Formation energy, Young's modulus and volume per atom of crystals of 5 elements

For this table we took 9 crystals of 5 elements and ran r2SCAN calculations in the unnamed plane-wave code to get their formation energy, Young's modulus and volume per atom. The mean atomic mass column came from the formulas, not from the calculations.

```
crystal,structure,formation energy (eV/atom),Young's modulus (GPa),mean atomic mass (u),volume per atom (Å³)
BaSrHfTiO6,Pmm2,-3.5262,240,55,13.4
LuScAlBiO6,R3,-2.9425,193,55,12.1
BaSrTiSnO6,F-43m,-2.9423,267,49,13.0
Cs2LiGaH4F2,C2/m,-1.2167,34,38,16.4
CaMgGaAgSe4,I-4,-1.1234,30,70,27.6
Ti2Al2RhIrRu2,I4mm,-1.0014,302,81,13.9
Nb2V2Si4As3P,I4mm,-0.5503,260,55,15.0
ZnCu2SnSe2S2,Fmm2,-0.5241,77,67,21.4
Al2GaInB2Sb6,C2,0.1156,91,83,26.2
```

On the whole, volume per atom and Young's modulus pulled in opposite directions here. Where the volume per atom was larger, the Young's modulus was mostly lower. Ti2Al2RhIrRu2 and LuScAlBiO6 were among the cases that broke the trend. With 13.9 Å³, Ti2Al2RhIrRu2 had a volume per atom that was larger than the 12.1 Å³ of LuScAlBiO6, and still its Young's modulus of 302 GPa was higher than the 193 GPa of LuScAlBiO6. Likewise, when we put Al2GaInB2Sb6 next to Cs2LiGaH4F2, Al2GaInB2Sb6 had the larger volume per atom at 26.2 Å³ compared with 16.4 Å³, but for Young's modulus it was the other way round from what the trend suggested, with 91 GPa for Al2GaInB2Sb6 being higher than 34 GPa for Cs2LiGaH4F2. Ti2Al2RhIrRu2 stood out with the highest Young's modulus of the set, 302 GPa, and CaMgGaAgSe4 with the lowest Young's modulus, 30 GPa.